**Films with (010) faces: mean nearest-neighbour distance and work function**

For 16 films with (010) faces, the mean nearest-neighbour distance and work function were computed at the PBEsol level with the unnamed code. The table gives the results.

```
crystal            crystal structure                     film  mean nearest-neighbour distance (Å)  work function (eV)
Hf2V2CN3(010)                   C2/m                    4.6 Å                               2.0258               3.729
WMoSi3Ge(010)                   Amm2                    9.1 Å                               2.5323               4.377
TaW(010)                        P2/m                   11.3 Å                               2.7057               4.829
Ni3Cu4Ag2(010)                     –  11 Å, Ag at the surface                               2.4531               4.803
Pb5Se2O8(010)                      –  15 Å, Se at the surface                               2.1993               5.309
AuSn2Sb2(010)                   Aea2                   13.1 Å                               2.7537               4.229
GeSn2N4(010)                  P2_1/m                    5.0 Å                               1.9011               5.734
ScInN2(010)                     C2/m                    4.8 Å                               2.1803               4.136
CaZrCo4Si4(010)                 C2/m                    5.7 Å                               2.3396               4.292
NiCu2Ag(010)                  P2_1/m                    6.6 Å                               2.4423               4.478
HfCoNiSi2(010)                  C2/m                    5.5 Å                               2.3035               4.689
ZrTa(010)                       Cmmm                    9.5 Å                               2.8402               4.163
ZrHf2TiN4(010)                  C2/m                    7.9 Å                               2.1026               3.309
Al3Cu(010)                      C2/m                    8.4 Å                               2.5869               4.112
VCoCu(010)                      Imm2                   14.0 Å                               2.4394               4.582
Sc3Ga2In5N10(010)                  –   8 Å, Ga at the surface                               2.1513               4.893
```

Knowing the work function of a crystal here says little about its mean nearest-neighbour distance. Crystals that contain hafnium (3 in the table) reach a mean work function of 3.909 eV, compared with 4.611 eV for the rest. The work function is largest for GeSn2N4(010) at 5.734 eV and smallest for ZrHf2TiN4(010) at 3.309 eV.